## Crystals that contain titanium: formation energy and volume per atom

The table below lists the formation energy and volume per atom of 14 crystals that contain titanium, all calculated with PBE+D3(BJ) in VASP 6.6.1.

| crystal | formation energy (eV/atom) | volume per atom (Å³) |
|---|---|---|
| Ti2V2SeS7 (Pm) | -1.069 | 17.7 |
| Hf2Ti2BrN4Cl3 (Pm) | -1.743 | 18.4 |
| ZrTi2S6 (P-3m1) | -1.464 | 19.3 |
| TiW3Se6S2 (Pm) | -0.726 | 19.5 |
| Ti2As3P2Cl3 (Cm) | -0.576 | 20.5 |
| Zr2TiSe3S3 (R3) | -1.409 | 21.9 |
| Ti2SeS2 (P-3m1) | -0.980 | 21.9 |
| TiPb2S6 (P-3m1) | -0.461 | 22.0 |
| Hf3TiSe5S3 (P3m1) | -1.408 | 22.3 |
| TiPt3Te4Se4 (P3m1) | -0.447 | 22.3 |
| Zr3TiSe6S2 (Pm) | -1.346 | 22.9 |
| HfTiTe2Se2 (Pm) | -0.982 | 24.7 |
| HfTiCl8 (P-1) | -1.802 | 26.1 |
| TiBr3 (R-3) | -1.434 | 26.5 |

A plot of the volume per atom against the formation energy would show the points scattered without a clear trend.